The table lists effective electron mass, effective hole mass and minimum direct gap for 8 crystals that contain zinc, calculated with LAK in VASP 6.6.1. The crystal structures were relaxed beforehand with PBE. The mean atomic mass column follows directly from each formula and was not calculated.

| crystal | mean atomic mass (u) | electron mass (mₑ) | hole mass (mₑ) | minimum direct gap (eV) |
|---|---|---|---|---|
| ZnPbTeSe (R3m) | 119.8 | 0.5 | 0.444 | 1.464 |
| Mg2Zn5CdTe8 (R3m) | 94.3 | 0.1 | 0.425 | 1.636 |
| Lu2ZnS4 (spinel) | 77.7 | 0.3 | 0.531 | 1.588 |
| Zn3Cd5SeS7 (R3m) | 66.3 | 0.2 | 0.483 | 1.905 |
| Mg2Zn3Se5 (R3m) | 64.0 | 0.2 | 0.460 | 2.446 |
| Zn2SiSnN4 (Pc) | 41.7 | 0.2 | 0.662 | 1.906 |
| Mg2ZnCdO4 (R3m) | 36.3 | 0.3 | 1.238 | 2.139 |
| Mg2Zn3O5 (R3m) | 32.5 | 0.3 | 0.985 | 2.036 |

The largest minimum direct gap is found for Mg2Zn3Se5 and the smallest minimum direct gap for ZnPbTeSe, at 2.446 eV and 1.464 eV. The minimum direct gap and the mean atomic mass largely run against each other: a larger minimum direct gap usually comes with a lower mean atomic mass. An exception: the minimum direct gap of Mg2Zn3Se5 is larger than that of Mg2Zn3O5 (2.446 eV against 2.036 eV), whereas its mean atomic mass is higher (64.0 u against 32.5 u). Of the crystals listed, 4 contain magnesium. Their mean minimum direct gap is 2.064 eV, compared with 1.716 eV for the others.